Calculated outward shift of the neighbours, defect formation energy and maximum shift of a host atom of point defects in crystals that contain magnesium

Listed here are 7 point defects in crystals that contain magnesium together with their outward shift of the neighbours, defect formation energy and maximum shift of a host atom. The calculations used MACE-MPA-0+D3(BJ) as implemented in MACE 0.3.16.

```
crystal     crystal structure                                             defect  mean outward shift of neighbours (Å)  defect formation energy (eV)  max. shift of a host atom (Å)
MgCu2SnTe4                I-4         Cu vacancy (site 2 of 2), cell of 31 atoms                                  -0.2                          0.28                          0.183
MgZn2O3                 P-3m1                       Mg vacancy, cell of 23 atoms                                   0.1                          6.78                          0.135
MgZnCd2O4                 R3m  Mg-on-Cd antisite (site 2 of 2), cell of 32 atoms                                  -0.2                         -3.44                          0.223
MgZnSe2                  P3m1         Zn vacancy (site 2 of 3), cell of 35 atoms                                  -0.1                          3.23                          0.124
Mg2TiGeO6                  R3  Ti-on-Mg antisite (site 1 of 2), cell of 40 atoms                                  -0.1                         -0.32                          0.104
MgZnSeS                  P3m1                       Zn vacancy, cell of 35 atoms                                   0.0                          3.19                          0.192
MgZn2Cd3S6               P3m1   Mg-on-S antisite (site 4 of 6), cell of 36 atoms                                   1.0                          4.95                          1.546
```

On the whole, defect formation energy follows outward shift of the neighbours: where the outward shift of the neighbours is larger, the defect formation energy tends to be higher. The Ti-on-Mg antisite in Mg2TiGeO6 and the Cu vacancy in MgCu2SnTe4 go against this: the Ti-on-Mg antisite in Mg2TiGeO6 has the larger outward shift of the neighbours of the two (-0.1 Å against -0.2 Å), yet its defect formation energy is lower, -0.32 eV against 0.28 eV. Each defect is neutral, and atoms added or removed are exchanged with the pure elements.